**Mean nearest-neighbour distance, basal-plane product of resistivity and mean free path, basal-plane Drude plasma energy and density of crystals of two elements**

For 18 crystals of two elements, the table gives mean nearest-neighbour distance, basal-plane product of resistivity and mean free path, basal-plane Drude plasma energy and density as calculated with PBE in VASP 6.6.1.

```
crystal,mean nearest-neighbour distance (Å),basal-plane product of resistivity and mean free path (×10⁻¹⁶ Ω m²),basal-plane Drude plasma energy (eV),density (g/cm³)
NbAs (NiAs type),2.64,26.29,2.445,7.89
TaAs (P-62m),2.54,25.51,2.571,10.48
AgW4 (I4/mmm),2.72,12.28,3.665,16.93
Hf2Cd (I4/mmm),3.07,14.68,3.785,11.85
YAg2 (I4/mmm),3.05,15.82,4.588,7.77
TaGa2 (P6/mmm),2.67,14.04,4.604,10.82
YB2 (P6/mmm),2.17,10.47,5.395,5.06
CoIr (NiAs type),2.60,5.82,6.380,16.13
Co2Cu (CdI2 type),2.45,6.99,6.486,8.92
CoPd (P4/mmm),2.66,6.53,6.536,10.33
CoCu (P-3m1),2.47,7.17,6.695,8.90
WMo (P4/nmm),2.75,8.13,7.288,14.54
IrRu (WC type),2.69,5.15,7.971,17.23
NbMo (P4/mmm),2.68,6.32,7.998,9.11
In3Sn (I4/mmm),3.39,8.86,8.579,6.94
PtRu2 (CdI2 type),2.64,3.90,8.617,15.24
Al3Ag (P-6m2),2.84,8.07,8.725,4.65
AlAg (P4/nmm),2.84,6.61,9.127,6.58
```

Crystals with a larger basal-plane product of resistivity and mean free path mostly have a lower basal-plane Drude plasma energy. Exceptions exist. For In3Sn, the basal-plane product of resistivity and mean free path is 8.86 ×10⁻¹⁶ Ω m² and the basal-plane Drude plasma energy 8.579 eV, for CoIr they are 5.82 ×10⁻¹⁶ Ω m² and 6.380 eV, so the basal-plane product of resistivity and mean free path of In3Sn is larger while its basal-plane Drude plasma energy is higher. The highest basal-plane Drude plasma energy in the table belongs to AlAg, 9.127 eV, the lowest to NbAs, 2.445 eV.